The table lists the formation energy and maximum atomic spin moment of 9 crystals of space group I4/mmm that contain oxygen, calculated with PBE+U in VASP.

| crystal | formation energy (eV/atom) | max. spin moment of an atom (μB) |
|---|---|---|
| CaNb2Ni2O7 | −2.326 | 1.0 |
| K2Y2V3O10 | −2.828 | 1.0 |
| La2V3Cu2O10 | −2.493 | 1.1 |
| Sr3Co2O5F2 | −2.618 | 2.1 |
| Ca5Cr2BiO10 | −2.708 | 2.5 |
| Sr5Cr2BiO10 | −2.673 | 2.5 |
| Ba5Cr2BiO10 | −2.577 | 2.6 |
| Ba3Co2O6 | −2.270 | 2.9 |
| Ba2CrMoO6 | −2.704 | 2.9 |

No clear link between formation energy and maximum atomic spin moment appears here. Averaged over the 3 crystals that contain barium, the maximum atomic spin moment is 2.8 μB. Over the others it is 1.7 μB.